## Calculated formation energy, density of states near the Fermi level and volume per atom of crystals of space group R3m

For 12 crystals of space group R3m, the formation energy, density of states near the Fermi level and volume per atom were calculated with PBEsol using Quantum ESPRESSO, and the results are collected in the following table.

| crystal | formation energy (eV/atom) | DOS within 0.2 eV of the Fermi level (states/eV per atom) | volume per atom (Å³) |
|---|---|---|---|
| In5Sb4P | −0.070 | 0.05 | 32.60 |
| InAuTe2 | −0.124 | 0.22 | 32.90 |
| SrAg4SbP | −0.290 | 0.16 | 20.80 |
| HfW4CN4 | −0.313 | 0.53 | 10.34 |
| ZrCrCN | −0.784 | 0.58 | 10.39 |
| Nb3VC2N2 | −0.879 | 0.49 | 10.23 |
| TaVCN | −0.897 | 0.42 | 9.80 |
| HfVCN | −1.141 | 0.44 | 10.21 |
| Zr3VC2N2 | −1.258 | 0.34 | 11.34 |
| Zr2Hf2C3N | −1.260 | 0.16 | 12.29 |
| Hf3VC2N2 | −1.309 | 0.33 | 11.04 |
| Ti3VC2N2 | −1.310 | 0.40 | 9.33 |

A tendency can be seen for the density of states near the Fermi level to be lower in crystals whose volume per atom is larger. Compared with Ti3VC2N2, ZrCrCN has the larger volume per atom (10.39 Å³ against 9.33 Å³). Even so, its density of states near the Fermi level is higher: 0.58 states/eV per atom against 0.40 states/eV per atom. At one end of the range lies ZrCrCN, with a density of states near the Fermi level of 0.58 states/eV per atom. At the other lies In5Sb4P, with 0.05 states/eV per atom.